Table of bulk modulus, formation energy, degree of spin polarisation near the Fermi level and shear modulus for crystals that contain cobalt

The table lists the bulk modulus, formation energy, degree of spin polarisation near the Fermi level and shear modulus of 6 crystals that contain cobalt. All values were calculated with HSE06 in the unnamed code.

```
crystal,bulk modulus (GPa),formation energy (eV/atom),degree of spin polarisation (%),shear modulus (GPa)
CoPtH6 (R-3),48.7,0.08,100,30.8
Co3Pt (Cu3Au type),107.1,-0.26,61,84.2
FeCo2Pb (Heusler),105.1,0.10,40,53.7
MnCoRhGe (F-43m),161.1,-0.57,28,76.6
Al2CoNi (Heusler),151.6,-0.70,22,101.3
CoPt3 (Cu3Au type),222.2,-0.39,3,81.7
```

Crystals with a higher bulk modulus mostly have a lower degree of spin polarisation near the Fermi level. Co3Pt and FeCo2Pb go against this tendency. The bulk modulus of Co3Pt is higher, at 107.1 GPa against 105.1 GPa. Yet its degree of spin polarisation near the Fermi level is higher, at 61 % against 40 %. CoPtH6 has the highest degree of spin polarisation near the Fermi level in the table, at 100 %. CoPt3 has the lowest, at 3 %.